This table lists the maximum zone-centre phonon frequency without LO shift, transverse speed of sound and longitudinal speed of sound of 8 crystals that contain tungsten. The values were calculated with SevenNet-l3i5 in SevenNet.

| crystal | structure | max. phonon at Γ, no LO shift (cm⁻¹) | transverse speed of sound (km/s) | longitudinal speed of sound (km/s) |
|---|---|---|---|---|
| W2MoSi4Ge2 | Imm2 | 430 | 3.18 | 6.07 |
| TaNb2Ru2W | P4mm | 168 | 1.51 | 4.35 |
| CoNiIrW | Pmmm | 259 | 2.48 | 5.06 |
| AlW6Si | Pm-3 | 350 | 2.26 | 4.78 |
| Nb7WCN5 | Amm2 | 572 | 3.20 | 6.67 |
| WN | wurtzite | 701 | 2.31 | 5.33 |
| ZrW2Si2 | I4/mmm | 467 | 2.30 | 4.90 |
| CoW3Si6Ge2 | C2/m | 453 | 2.98 | 5.96 |

Most crystals with a higher transverse speed of sound also show a higher longitudinal speed of sound. This does not have to hold for every pair. One exception can be seen when CoNiIrW is compared with WN. CoNiIrW has the higher transverse speed of sound, 2.48 km/s against 2.31 km/s. But its longitudinal speed of sound is lower, 5.06 km/s against 5.33 km/s. The highest longitudinal speed of sound in the table belongs to Nb7WCN5 (6.67 km/s). The lowest longitudinal speed of sound belongs to TaNb2Ru2W (4.35 km/s).